# Mean nearest-neighbour distance and surface energy across a set of films that contain titanium

The table below gives the mean nearest-neighbour distance and surface energy of 18 films that contain titanium, calculated with SevenNet-0 in SevenNet.

| crystal | crystal structure | film | mean nearest-neighbour distance (Å) | surface energy (J/m²) |
|---|---|---|---|---|
| Ti4CN3(010) | C2/m | 4.5 Å | 2.0378 | 2.9 |
| Ti3CN2(10-10) | P-3m1 | 7.9 Å | 1.9998 | 2.8 |
| TiTa4WC6(010) | C2/m | 14.1 Å | 2.1617 | 2.8 |
| TiTa2(0001) | P-3m1 | 8.5 Å | 2.6902 | 2.7 |
| HfTi4N5(001) | Immm | 7.6 Å | 2.0329 | 2.5 |
| TiWN(11-20) | P3m1 | 4.5 Å | 2.0261 | 2.4 |
| TiMo(010) | Cmmm | 9.3 Å | 2.6740 | 2.3 |
| TiNb(100) | Cmmm | 6.5 Å | 2.7538 | 2.2 |
| Ti3CrN4(010) | C2/m | 7.4 Å | 1.9951 | 2.2 |
| HfTiSi2(010) | Pmc2_1 | 15.4 Å | 2.5213 | 2.1 |
| ZrTiN2(11-20) | P-6m2 | 7.6 Å | 2.1099 | 2.1 |
| ZrTiSi2(010) | Pmc2_1 | 10.2 Å | 2.5249 | 2.0 |
| TiAl2CoNi2(11-20) | P3m1 | 8.2 Å | 2.4333 | 1.4 |
| TiAl2(001) | Cmcm | 9.4 Å | 2.7030 | 1.4 |
| TiNbSi2Ge2(100) | C2 | 4.3 Å | 2.6128 | 1.1 |
| TiO(010) | C2/m | 6.2 Å | 2.0067 | 0.8 |
| TiSiO4(100) | Cmmm | 15.6 Å | 1.8023 | 0.7 |
| TiV3O8(001) | Immm | 9.8 Å | 1.8739 | 0.5 |

If you look for a link between surface energy and mean nearest-neighbour distance in these data, you will not find a clear one.